### Formation energy and volume per atom for crystals of four elements

We calculated formation energy and volume per atom for 7 crystals of four elements. The method was r2SCAN. The program was VASP. The results are listed below.

<table>
<tr><th>crystal</th><th>formation energy (eV/atom)</th><th>volume per atom (Å³)</th></tr>
<tr><td>Co2NiPtGe8 (C2/m)</td><td>−0.130</td><td>15.6</td></tr>
<tr><td>Cd7Te3Se3S (Cm)</td><td>−0.524</td><td>25.1</td></tr>
<tr><td>Ca3Ag3As2P (P-6)</td><td>−0.892</td><td>20.9</td></tr>
<tr><td>AlPb2BiO6 (Fm-3m)</td><td>−1.596</td><td>12.8</td></tr>
<tr><td>ZrIn2SnO6 (R32)</td><td>−1.987</td><td>13.4</td></tr>
<tr><td>Mg4ZnCdO6 (Cm)</td><td>−2.405</td><td>12.5</td></tr>
<tr><td>CaTiAl2O6 (P4/mmm)</td><td>−2.937</td><td>9.5</td></tr>
</table>

The volumes per atom mostly follow the formation energies. A crystal with a higher formation energy usually has a larger volume per atom. Co2NiPtGe8 and Cd7Te3Se3S are one exception to this. The formation energy of Co2NiPtGe8 is higher (−0.130 eV/atom against −0.524 eV/atom). Its volume per atom is smaller (15.6 Å³ against 25.1 Å³).